The following 18 crystals that contain hydrogen were calculated with PBEsol in FLEUR MaX-R8.1, and the table gives their band gaps. All calculations used geometries relaxed beforehand with r2SCAN. The mean atomic mass requires no calculation beyond the formula of each crystal.

| crystal | structure | mean atomic mass (u) | band gap (eV) |
|---|---|---|---|
| Na2PtH6 | Fm-3m | 27 | 3.40 |
| CaH2 | Pnma | 14 | 2.82 |
| Li2PtH6 | Fm-3m | 24 | 2.76 |
| Cd2HF3 | Pn-3m | 47 | 2.65 |
| CsMgBiH6 | P3m1 | 41 | 2.57 |
| Ca3H2I4 | I4/mmm | 70 | 2.39 |
| KMgBiH6 | P3m1 | 31 | 2.26 |
| La2HS2F | P-6m2 | 60 | 1.86 |
| Mg2FeH6 | Fm-3m | 12 | 1.81 |
| La2HSe2F | P-6m2 | 76 | 1.69 |
| PbHCl | P4/nmm | 81 | 1.61 |
| Li4PH | I4_1/a | 10 | 1.15 |
| TiH2 | fluorite | 17 | 0.00 |
| LaH3 | Fm-3m | 35 | 0.00 |
| NbH | I4/mmm | 47 | 0.00 |
| TiSnH6 | Fm-3m | 22 | 0.00 |
| InH2F | P4/mmm | 34 | 0.00 |
| TiH2 | rutile | 17 | 0.00 |

In these data the mean atomic mass is not a useful indicator of the band gap.

Band gaps from PBEsol are usually smaller than measured values.